The following table contains 11 films that contain iodine. For each, the ionisation energy, surface energy and band gap were computed with PBE in Quantum ESPRESSO.

```
crystal            crystal structure    film  ionisation energy (eV)  surface energy (J/m²)  band gap (eV)
Y3C2I(11-20)                   P-3m1   7.5 Å                    2.89                  1.134            0.5
Ca4AsPI2(010)                   C2/m   4.4 Å                    4.02                  0.542            1.6
CsI(110)                   rock salt   8.3 Å                    4.96                  0.143            3.2
KI(110)                    CsCl type  12.3 Å                    5.04                  0.119            3.0
Cu2HgI4(101)                   I-42m  11.1 Å                    5.28                  0.061            0.9
CdHgAsI(11-20)                   R3m   9.2 Å                    5.30                  0.111            1.2
Ag2IBr(100)                   P4/nmm   6.4 Å                    5.33                  0.112            0.5
TlI(110)                   rock salt  15.1 Å                    5.40                  0.115            2.4
Cs2SnI6(111)                   Fm-3m  13.9 Å                    5.72                  0.041            0.5
CsPbI3(010)                     Pnma   9.8 Å                    5.77                  0.115            2.8
Cs2PtI3Cl3(11-20)                R3m  12.1 Å                    6.00                  0.064            1.2
```

The highest surface energy in the table belongs to Y3C2I(11-20) (1.134 J/m²), the lowest to Cs2SnI6(111) (0.041 J/m²). As a rule, the crystals whose surface energy is higher are those whose ionisation energy is lower. The tendency is not without exceptions. Not every pair follows the trend, however. CsPbI3(010) has a higher surface energy than Cu2HgI4(101), with 0.115 J/m² compared with 0.061 J/m², but its ionisation energy of 5.77 eV is higher than the 5.28 eV of Cu2HgI4(101).